### Computed maximum atomic spin moment and band gap of crystals that contain hafnium

We calculated the maximum atomic spin moment and band gap of 8 crystals that contain hafnium with HSE06 in VASP. The table gives the values. Before these calculations, the structures were relaxed with r2SCAN. No calculation was needed for the mean atomic mass, which followed from the formula.

```
crystal           max. spin moment of an atom (μB)  mean atomic mass (u)  band gap (eV)
Hf2NbFeO8 (Cmm2)                               4.2                  52.8          3.365
Hf3CrN4 (P4/mmm)                               3.2                  80.4          0.000
HfCrN2 (P-3m1)                                 2.5                  64.6          0.000
Zr2HfVN4 (Pmm2)                                2.3                  58.5          0.000
Hf2NbVO8 (Cmm2)                                1.8                  52.4          2.533
HfNiO3 (R3c)                                   1.7                  57.0          5.200
HfVO4 (Pmc2_1)                                 1.0                  48.9          2.294
HfVO4 (Pc)                                     1.0                  48.9          2.542
```

A nearly equal mean atomic mass did not mean a similar maximum atomic spin moment: Hf2NbFeO8 (52.8 u) and Hf2NbVO8 (52.4 u) gave a maximum atomic spin moment of 4.2 μB and 1.8 μB, respectively. On the whole, the maximum atomic spin moment was larger where the mean atomic mass was higher, although the tendency was not strict. Against this tendency, HfCrN2 had a higher mean atomic mass than Hf2NbFeO8 (64.6 u against 52.8 u) but a maximum atomic spin moment that was smaller (2.5 μB against 4.2 μB). A mean maximum atomic spin moment of 1.5 μB was found for the 4 crystals that contain vanadium, and one of 2.9 μB for all others.